This memo covers 6 point defects in crystals that contain sulfur. For each, density of states near the Fermi level, change in volume per atom, substitution energy and distance to the site's neighbours were calculated with r2SCAN+rVV10, using the unnamed code.

```
crystal,crystal structure,defect,DOS within 0.4 eV of the Fermi level (states/eV per atom),change in volume (%),substitution energy (eV),mean distance to neighbours (Å)
Cd2SeS,P4/nmm,"Cl-doped, cell of 32 atoms",0.1,0.889,-0.71,2.87
ReW3SeS7,P3m1,"Te-doped, cell of 36 atoms",0.2,2.024,1.61,2.71
NbWS4,P-6m2,"Bi-doped, cell of 24 atoms",0.2,4.091,5.53,2.66
VPt3S8,P-3m1,"Ta-doped, cell of 36 atoms",0.4,2.166,-1.07,2.46
TaMoS4,P-6m2,"Re-doped, cell of 24 atoms",0.4,-1.282,1.44,2.40
Co5NiS8,F-43m,"Au-doped, cell of 56 atoms",0.6,1.540,1.34,2.34
```

The trend is negative. Crystals whose distance to the site's neighbours is larger usually show a lower density of states near the Fermi level. Au-doped Co5NiS8 has the highest density of states near the Fermi level in the table, at 0.6 states/eV per atom. Cl-doped Cd2SeS has the lowest, at 0.1 states/eV per atom. All defects are neutral. Energies refer to exchange of atoms with the pure elements.